**Table of maximum zone-centre phonon frequency without LO shift, elastic constant C11, elastic constant C12 and Debye temperature for crystals of space group I4/mmm that contain tellurium**

Calculations with PET-OMAD-S, performed in UPET, yield the maximum zone-centre phonon frequency without LO shift, elastic constant C11, elastic constant C12 and Debye temperature of the 6 crystals of space group I4/mmm that contain tellurium listed below.

| crystal | max. phonon at Γ, no LO shift (cm⁻¹) | C11 (GPa) | C12 (GPa) | elastic Debye temperature (K) |
|---|---|---|---|---|
| SnPb4Te5 | 109.1 | 69.36 | 51.8 | 165.98 |
| Sn5Te4Se | 121.1 | 74.51 | 55.2 | 194.64 |
| ZnSn4Te5 | 134.0 | 70.00 | 47.7 | 190.58 |
| Hg5Te4Se | 139.4 | 78.42 | 57.9 | 144.44 |
| Cd5Te4Se | 145.1 | 83.00 | 54.0 | 197.14 |
| Ge3Te2S | 156.7 | 94.04 | 58.0 | 275.85 |

The highest elastic constant C12 in the table belongs to Ge3Te2S, with 58.0 GPa, and the lowest to ZnSn4Te5, with 47.7 GPa. The elastic constant C12 and the elastic constant C11 tend to rise together across the table. Of SnPb4Te5 and ZnSn4Te5, it is SnPb4Te5 that has the higher elastic constant C12 (51.8 GPa, against 47.7 GPa for ZnSn4Te5). Its elastic constant C11, however, is lower: 69.36 GPa against 70.00 GPa.